# Maximum atomic spin moment and maximum gap near the Fermi level of point defects in crystals that contain lithium

Here we have 13 point defects in crystals that contain lithium. For each one, the maximum atomic spin moment and maximum gap near the Fermi level were calculated with r2SCAN+rVV10 in the unnamed code. The geometries were fixed in advance. They had been relaxed with r2SCAN.

```
crystal	crystal structure	defect	max. spin moment of an atom (μB)	max. gap near the Fermi level (eV)
LiF	rock salt	Li vacancy, cell of 31 atoms	0.09	10.22
LiSiBO4	I-4	Ni-doped, cell of 35 atoms	1.90	3.99
BaLi2GeS4	I-42m	Ba vacancy, cell of 31 atoms	0.12	2.69
LiNbO3	R3c	Lu-doped, cell of 40 atoms	0.74	2.60
Li2CrO4	Cmcm	12.5% V	0.24	2.56
LiCrSi2O6	C2/c	Si-on-Cr antisite, cell of 40 atoms	3.06	1.24
Li2CuWMoO8	P1	Li vacancy (site 1 of 2), cell of 25 atoms	0.71	1.21
Li6BrClO2	P4/mmm	Ni-doped, cell of 30 atoms	0.78	1.20
LiCoO2	R-3m	Co vacancy, cell of 27 atoms	0.33	1.01
LiLa2FeO6	R-3	F-doped, cell of 40 atoms	2.40	1.00
LiCr3O8	Pnnm	Be-doped, cell of 48 atoms	2.29	0.91
Li2MnO3	C2/m	P-doped, cell of 36 atoms	2.52	0.85
Li4Nb3Mn3Te2O16	Cm	Li vacancy (site 1 of 4), cell of 27 atoms	4.06	0.78
```

Now compare the maximum atomic spin moment with the maximum gap near the Fermi level. Crystals whose maximum atomic spin moment is larger mostly have a smaller maximum gap near the Fermi level. This is a tendency, not a strict rule. Compare Ni-doped LiSiBO4 with the Co vacancy in LiCoO2. The maximum atomic spin moment is 1.90 μB for Ni-doped LiSiBO4 and 0.33 μB for the Co vacancy in LiCoO2. The maximum gap near the Fermi level is 3.99 eV for Ni-doped LiSiBO4 and 1.01 eV for the Co vacancy in LiCoO2. So here the trend breaks, since the maximum gap near the Fermi level of Ni-doped LiSiBO4 is larger. In the table, the Li vacancy in Li4Nb3Mn3Te2O16 has the largest maximum atomic spin moment. That value is 4.06 μB. At the other end sits the Li vacancy in LiF, with 0.09 μB.